## Computed values for crystals that contain carbon: formation energy and volume per atom

For 10 crystals that contain carbon we have calculated the formation energy and volume per atom with PBE, using VASP, and the results are collected in the following table.

| crystal | structure | formation energy (eV/atom) | volume per atom (Å³) |
|---|---|---|---|
| Hf5SnC6 | P-62m | -0.39 | 15.0 |
| ZrTaC2 | Fd-3m | -0.83 | 12.1 |
| Y3GaC | Pm-3m | -0.53 | 23.0 |
| Ti4Ge3C | Pm | -0.24 | 17.1 |
| Hf2Ta3C5 | C2/m | -0.82 | 11.7 |
| WC | WC type | -0.20 | 10.6 |
| MnW3B2C | Cmcm | -0.03 | 10.4 |
| Nb3CN2 | Amm2 | -0.88 | 11.8 |
| BaFeCO2 | P4/mmm | -0.71 | 13.1 |
| PbC3 | P-4m2 | 1.60 | 12.3 |

If one sorts the table by formation energy, the volume per atom shows no clear pattern along the list. Of all the crystals in the table, Y3GaC has the largest volume per atom, 23.0 Å³, and MnW3B2C the smallest, 10.4 Å³.

The densities here are likely slightly too low, since PBE usually gives volumes slightly larger than measured.